Computed electron affinity, surface energy and ionisation energy, films that contain magnesium

I used VASP with PBEsol to calculate the electron affinity, surface energy and ionisation energy of the 6 films that contain magnesium in this table.

```
crystal,crystal structure,film,electron affinity (eV),surface energy (J/m²),ionisation energy (eV)
MgWO4(110),I4_1/amd,7.1 Å,3.40,0.652,7.2
Na2MgCl4(100),Pbam,10.3 Å,2.83,0.345,6.8
MgZn3O4(010),Amm2,11.7 Å,5.88,2.818,6.0
MgZn2O3(11-20),P3m1,9.7 Å,4.07,1.172,5.7
MgZnCdO3(100),Imm2,10.0 Å,4.64,1.072,5.6
MgZn2Cd2Te5(010),Imm2,8.9 Å,3.66,0.300,5.3
```

Sorting by electron affinity roughly sorts by surface energy too, since larger electron affinities tend to come with higher surface energies. I note MgZnCdO3(100) against MgZn2O3(11-20) as an exception: the electron affinity is 4.64 eV vs. 4.07 eV, so the electron affinity of MgZnCdO3(100) is larger, while its surface energy, 1.072 J/m², is lower than the 1.172 J/m² I get for MgZn2O3(11-20). MgZn3O4(010) has the largest electron affinity in the table, 5.88 eV, and Na2MgCl4(100) has the smallest electron affinity, 2.83 eV.